### Fluorine interstitials: maximum atomic spin moment and gap between filled and empty levels

Listed: 9 fluorine interstitials, with their maximum atomic spin moment and gap between filled and empty levels from HSE06 calculations in VASP. All structures were first relaxed with PBEsol.

```
crystal,crystal structure,defect,max. spin moment of an atom (μB),gap between filled and empty levels (eV)
MgZnO2,P4/mmm,"F interstitial, cell of 33 atoms",0.7,2.65
Li4NF,I4_1/a,"F interstitial, cell of 25 atoms",0.3,0.00
Ca6MnN5,P6_3/mcm,"F interstitial, cell of 25 atoms",2.0,1.79
Cu2O,Pn-3m,"F interstitial, cell of 25 atoms",0.2,0.00
NaLiAl2Se4,C222_1,"F interstitial, cell of 33 atoms",0.4,0.50
ZnF2,P4_2/mnm,"F interstitial, cell of 25 atoms",0.5,2.89
ZnCo2S4,spinel,"F interstitial, cell of 29 atoms",0.9,0.60
Ge3N4,I-43d,"F interstitial, cell of 29 atoms",0.1,0.00
Si3PbO8,C2,"F interstitial, cell of 25 atoms",0.6,2.74
```

Range of the maximum atomic spin moment: from 0.1 μB for the F interstitial in Ge3N4 to 2.0 μB for the F interstitial in Ca6MnN5. Crystals with a larger maximum atomic spin moment mostly have a larger gap between filled and empty levels as well. An exception: the maximum atomic spin moment of the F interstitial in Ca6MnN5 is larger than that of the F interstitial in ZnF2 (2.0 μB against 0.5 μB), but its gap between filled and empty levels is smaller (1.79 eV against 2.89 eV).